This table records the mean nearest-neighbour distance and surface energy obtained for 17 films with (11-20) faces. All values were calculated with MACE-MPA-0 in MACE.

\begin{tabular}{lrrrr}
\hline
crystal & crystal structure & film & mean nearest-neighbour distance (Å) & surface energy (J/m²) \\
\hline
ZnHgSeS(11-20) & R3m & 4.1 Å & 2.390 & 0.169 \\
CdZnS2(11-20) & R3m & 4.0 Å & 2.337 & 0.250 \\
ZnS(11-20) & P6\_3mc & 7.7 Å & 2.301 & 0.412 \\
Ga2InSbAs2(11-20) & P3m1 & 6.4 Å & 2.520 & 0.453 \\
GaInAs2(11-20) & R3m & 6.3 Å & 2.508 & 0.477 \\
SbAs(11-20) & R3m & 14.2 Å & 2.672 & 0.480 \\
Ga5SbAs4(11-20) & R3m & 8.1 Å & 2.489 & 0.493 \\
GaInP2(11-20) & R3m & 8.0 Å & 2.406 & 0.564 \\
Sr2Ag2PbAs(11-20) & P-6m2 & 4.7 Å & 2.882 & 0.566 \\
Li2ZnSi3(11-20) & P3m1 & 8.1 Å & 2.484 & 0.663 \\
GaP(11-20) & wurtzite & 9.7 Å & 2.350 & 0.668 \\
CaCN2(11-20) & R-3m & 5.6 Å & 1.520 & 0.764 \\
CoPdO2(11-20) & R-3m & 5.7 Å & 1.915 & 0.873 \\
SrAlSi(11-20) & P-6m2 & 4.2 Å & 2.712 & 0.905 \\
Li2SnN2(11-20) & P-3m1 & 6.5 Å & 2.077 & 1.220 \\
FeCo(11-20) & R-3m & 7.6 Å & 2.448 & 2.371 \\
FeNi(11-20) & R-3m & 8.8 Å & 2.444 & 2.495 \\
\hline
\end{tabular}

In these results, mean nearest-neighbour distance and surface energy did not appear to be related in any clear way. The mean nearest-neighbour distance of GaInP2(11-20) (2.406 Å) was close to that of FeNi(11-20) (2.444 Å). Their surface energy, however, was clearly different, at 0.564 J/m² and 2.495 J/m².